## Summary of mean nearest-neighbour distance and density for crystals that contain bromine

The table below lists the mean nearest-neighbour distance and density of 9 crystals that contain bromine. All values were calculated with LAK in VASP.

| crystal | structure | mean nearest-neighbour distance (Å) | density (g/cm³) |
|---|---|---|---|
| SrPbPBr | Pmm2 | 2.856 | 3.95 |
| In3BrCl2 | P-6m2 | 3.295 | 3.79 |
| CsCdBr3 | cubic perovskite | 3.030 | 4.59 |
| Cs2AgSbBr6 | Fm-3m | 3.066 | 4.41 |
| CdBr2 | fluorite | 3.050 | 5.17 |
| Sr2TiBr2N2 | I4/mmm | 2.478 | 4.72 |
| SrCa2AsBr3 | P4/mmm | 3.023 | 3.56 |
| CsCdBr3 | P6_3/mmc | 3.035 | 4.54 |
| Cs2MgCdBr6 | P-3m1 | 2.939 | 4.28 |

At the upper end of the density values is CdBr2, with 5.17 g/cm³. At the lower end is SrCa2AsBr3, with 3.56 g/cm³. In this table, the density and the mean nearest-neighbour distance show no clear relation to each other.